## Computed minimum direct gaps: crystals of space group I-4 that contain phosphorus

Using GPAW with HSE06@PBE, we computed minimum direct gaps for 13 crystals of space group I-4 that contain phosphorus. The values follow. These calculations use structures relaxed with PBE. Unlike the other columns, the mean atomic mass follows from the formula alone.

| crystal | mean atomic mass (u) | minimum direct gap (eV) |
|---|---|---|
| BPO4 | 17.63 | 9.41 |
| CsP4F13 | 27.99 | 6.37 |
| LiCdPO4 | 30.62 | 5.46 |
| LiZnPS4 | 33.08 | 4.19 |
| Al4GaP5 | 33.25 | 2.81 |
| BeCdSi2P4 | 37.69 | 2.08 |
| InPS4 | 45.67 | 3.48 |
| AlGa4P5 | 46.07 | 2.73 |
| LiAlSn2P4 | 49.40 | 1.83 |
| NaGe2BiP4 | 62.64 | 0.90 |
| AlIn4P5 | 64.11 | 1.59 |
| KGe2BiP4 | 64.65 | 0.86 |
| GaPSe4 | 69.43 | 2.78 |

- Where the mean atomic mass is higher, the minimum direct gap is usually smaller.
- An exception: GaPSe4 has the higher mean atomic mass (69.43 u against 49.40 u for LiAlSn2P4) but a larger minimum direct gap (2.78 eV against 1.83 eV).
- BPO4 shows the largest minimum direct gap here (9.41 eV), while KGe2BiP4 shows the smallest (0.86 eV).